## Antimony-doped crystals: distance to the site's neighbours and change in volume per atom

The table lists distance to the site's neighbours and change in volume per atom for 12 antimony-doped crystals, calculated with PBEsol in the unnamed plane-wave code.

| crystal | crystal structure | defect | mean distance to neighbours (Å) | change in volume (%) |
|---|---|---|---|---|
| HfS2 | I4_1/amd | Sb-doped, cell of 24 atoms | 2.947 | -0.1 |
| PdPt3Si4 | Pm | Sb-doped, cell of 32 atoms | 2.741 | 2.4 |
| Cr3Si | Pm-3n | Sb-doped, cell of 32 atoms | 2.689 | 3.0 |
| GeSn | P3m1 | Sb-doped, cell of 24 atoms | 2.775 | 0.7 |
| Ba2RuSnO6 | P4/mmm | Sb-doped, cell of 40 atoms | 1.982 | 0.1 |
| Zr5TaGe4 | P4/m | Sb-doped, cell of 30 atoms | 2.841 | 1.4 |
| Ta5Si3 | I4/mcm | Sb-doped, cell of 32 atoms | 2.844 | 1.6 |
| Ir4SiGe3 | R3 | Sb-doped, cell of 32 atoms | 2.875 | 2.4 |
| La2CuO4 | I4/mmm | Sb-doped, cell of 35 atoms | 2.117 | 2.2 |
| NiAs | Cmc2_1 | Sb-doped, cell of 36 atoms | 2.559 | 1.1 |
| SiGeSnN4 | Pm | Sb-doped, cell of 28 atoms | 2.030 | 0.3 |
| Ge2SnO6 | C2/c | Sb-doped, cell of 36 atoms | 2.110 | 0.8 |

The distance to the site's neighbours ranges from 1.982 Å for Sb-doped Ba2RuSnO6 to 2.947 Å for Sb-doped HfS2. Knowing the distance to the site's neighbours of an entry says little about its change in volume per atom in this table. Averaged over the 3 crystals that contain oxygen, the distance to the site's neighbours is 2.070 Å. The remaining entries average 2.700 Å.